Below are Debye temperature, volume per atom, Poisson's ratio and elastic constant C44 of 19 crystals that contain zinc, calculated with PBEsol using VASP.

| crystal | elastic Debye temperature (K) | volume per atom (Å³) | Poisson's ratio | C44 (GPa) |
|---|---|---|---|---|
| ZnO (rock salt) | 494.4 | 9.760 | 0.3353 | 83 |
| Mg2ZnCdO4 (P-4m2) | 386.8 | 12.850 | 0.3725 | 52 |
| ZnIrRuSn (P4mm) | 347.2 | 14.868 | 0.3197 | 96 |
| ZrZn3 (Cu3Au type) | 348.6 | 16.087 | 0.2951 | 79 |
| ZnCS3 (R-3c) | 366.2 | 16.713 | 0.3187 | 19 |
| MgZn (P4/mmm) | 259.1 | 17.246 | 0.3603 | 42 |
| ZnCu2SiS4 (I-4) | 387.1 | 17.586 | 0.3175 | 51 |
| Zn3HgSeS3 (R3m) | 261.5 | 21.441 | 0.3336 | 23 |
| Zn4Se3S (P3m1) | 286.0 | 21.617 | 0.3118 | 24 |
| ZnGa2SiAs4 (I-42m) | 347.5 | 22.024 | 0.2484 | 56 |
| Zn2CdHgS4 (P3m1) | 245.4 | 22.058 | 0.3483 | 20 |
| ZnPbP2 (P-4m2) | 273.2 | 23.522 | 0.2830 | 45 |
| Zn3Br4F2 (I4/mmm) | 218.6 | 23.980 | 0.3259 | 9 |
| Y3Mg2Zn (P-3m1) | 277.4 | 24.763 | 0.2799 | 21 |
| Zn3HgTe2S2 (P3m1) | 206.2 | 25.067 | 0.3415 | 15 |
| ZnCdHgSe3 (P3m1) | 184.3 | 26.478 | 0.3565 | 15 |
| CsZnP (P-6m2) | 254.8 | 27.331 | 0.2323 | 15 |
| ZnCd2Te2S (I-4m2) | 195.9 | 28.811 | 0.3405 | 24 |
| KZnSb (P6_3/mmc) | 230.7 | 30.530 | 0.2156 | 12 |

Crystals with a higher elastic constant C44 mostly have a smaller volume per atom. ZnPbP2 breaks the pattern relative to ZnCS3, with a higher elastic constant C44 (45 GPa vs 19 GPa) but a larger volume per atom (23.522 Å³ vs 16.713 Å³).

ZnCd2Te2S and Zn3Br4F2 also break the trend: ZnCd2Te2S has the higher elastic constant C44 (24 GPa against 9 GPa), yet its volume per atom is larger (28.811 Å³ against 23.980 Å³). ZnIrRuSn has the highest elastic constant C44 (96 GPa), Zn3Br4F2 the lowest (9 GPa).

Calculations like these don't show whether all of these crystals can be made, and some exist only on paper.